## Crystals of space group P-6m2: formation energy, shear modulus, mean nearest-neighbour distance and transverse speed of sound

The values of formation energy, shear modulus, mean nearest-neighbour distance and transverse speed of sound shown here for 8 crystals of space group P-6m2 were obtained from calculations with MACE-MPA-0, run in MACE 0.3.16.

| crystal | formation energy (eV/atom) | shear modulus (GPa) | mean nearest-neighbour distance (Å) | transverse speed of sound (km/s) |
|---|---|---|---|---|
| InNiSn2 | -0.060 | 17.4 | 2.71 | 1.53 |
| Ni4Te3Se | -0.205 | 26.1 | 2.62 | 1.80 |
| Fe4Sb2TeSe | 0.032 | 40.4 | 2.55 | 2.22 |
| CuRu5 | 0.100 | 146.9 | 2.64 | 3.57 |
| HfMo2N3 | -0.662 | 152.1 | 2.21 | 3.78 |
| RuMo3N4 | -0.154 | 139.2 | 2.15 | 3.86 |
| TaNbN2 | -1.092 | 174.5 | 2.22 | 3.90 |
| TaVBe2B2 | -0.579 | 250.8 | 2.04 | 5.55 |

Crystals with a larger mean nearest-neighbour distance tend to have a lower transverse speed of sound, though not in every case. A departure from this pattern is seen for CuRu5 and Ni4Te3Se. Their mean nearest-neighbour distances are 2.64 Å and 2.62 Å, so CuRu5 has the larger mean nearest-neighbour distance, but the transverse speeds of sound are 3.57 km/s and 1.80 km/s, so the transverse speed of sound of CuRu5 is higher. For Ni4Te3Se and CuRu5, the mean nearest-neighbour distance is nearly equal (2.62 Å against 2.64 Å), whereas the transverse speed of sound differs markedly (1.80 km/s against 3.57 km/s).